# Maximum gap near the Fermi level and maximum atomic spin moment across point defects in crystals that contain fluorine

Calculated maximum gap near the Fermi level and maximum atomic spin moment for 6 point defects in crystals that contain fluorine follow. Method: revPBE, program: SIESTA 5.4.2. Geometry came from a prior PBEsol relaxation.

| crystal | crystal structure | defect | max. gap near the Fermi level (eV) | max. spin moment of an atom (μB) |
|---|---|---|---|---|
| MnNiF4 | Cmmm | Mn-on-Ni antisite, cell of 24 atoms | 1.026 | 4.6 |
| CsNiF3 | P6_3/mmc | Ni vacancy, cell of 29 atoms | 1.520 | 1.9 |
| MgF2 | Pa-3 | O-doped, cell of 24 atoms | 4.684 | 0.8 |
| CsBrF4 | Immm | S-doped, cell of 24 atoms | 1.401 | 0.6 |
| KMgF3 | cubic perovskite | Sb-doped, cell of 35 atoms | 3.148 | 0.6 |
| Li6MgF8 | Fm-3m | F vacancy (5-fold site), cell of 29 atoms | 5.387 | 0.3 |

In most pairs of crystals, the one with the larger maximum atomic spin moment has the smaller maximum gap near the Fermi level. Compare O-doped MgF2 and S-doped CsBrF4: maximum atomic spin moment is 0.8 μB and 0.6 μB, maximum gap near the Fermi level is 4.684 eV and 1.401 eV. So O-doped MgF2 has the larger maximum atomic spin moment but the larger maximum gap near the Fermi level. For the 3 crystals that contain magnesium, the mean maximum atomic spin moment comes to 0.6 μB. The other crystals give 2.4 μB.